Overview of electron affinity, ionisation energy, band gap and mean nearest-neighbour distance in films that contain gallium

We ran PBEsol calculations in Quantum ESPRESSO for 9 films that contain gallium, and the table shows the resulting electron affinity, ionisation energy, band gap and mean nearest-neighbour distance.

| crystal | crystal structure | film | electron affinity (eV) | ionisation energy (eV) | band gap (eV) | mean nearest-neighbour distance (Å) |
|---|---|---|---|---|---|---|
| Ga2O3(100) | – | 12 Å, Ga at the surface | 4.847 | 7.070 | 2.22 | 1.869 |
| AlGa3O6(100) | – | 12 Å, Al at the surface | 4.212 | 6.779 | 2.57 | 1.858 |
| La2AlGaO6(100) | I4/m | 10.8 Å | 2.903 | 6.228 | 3.32 | 1.984 |
| LiGaO2(100) | Pna2_1 | 10.8 Å | 3.746 | 5.730 | 1.98 | 1.825 |
| GaIn2N3(110) | – | 11 Å, Ga at the surface | 5.177 | 5.577 | 0.40 | 2.034 |
| Al2Ga5N7(110) | – | 11 Å, Al at the surface | 3.841 | 5.495 | 1.65 | 1.891 |
| AlGa2N3(010) | Imm2 | 4.7 Å | 4.097 | 5.422 | 1.33 | 1.856 |
| GaSb(10-10) | wurtzite | 14.9 Å | 4.054 | 4.436 | 0.38 | 2.622 |
| Ba3GaN3(0001) | P6_3/m | 14.2 Å | 2.361 | 2.888 | 0.53 | 2.232 |

Among the crystals in the table, La2AlGaO6(100) has the largest band gap at 3.32 eV, and GaSb(10-10) has the smallest at 0.38 eV. Crystals with a larger band gap tend to have a higher ionisation energy as well, though not in every case. The trend does not hold for La2AlGaO6(100) and Ga2O3(100). La2AlGaO6(100) has a larger band gap than Ga2O3(100) (3.32 eV and 2.22 eV). Its ionisation energy of 6.228 eV is still lower than the 7.070 eV of Ga2O3(100). Grouping the rows helps here: the crystals that contain oxygen, 4 in all, have a mean band gap of 2.52 eV, and the others have a mean of 0.86 eV.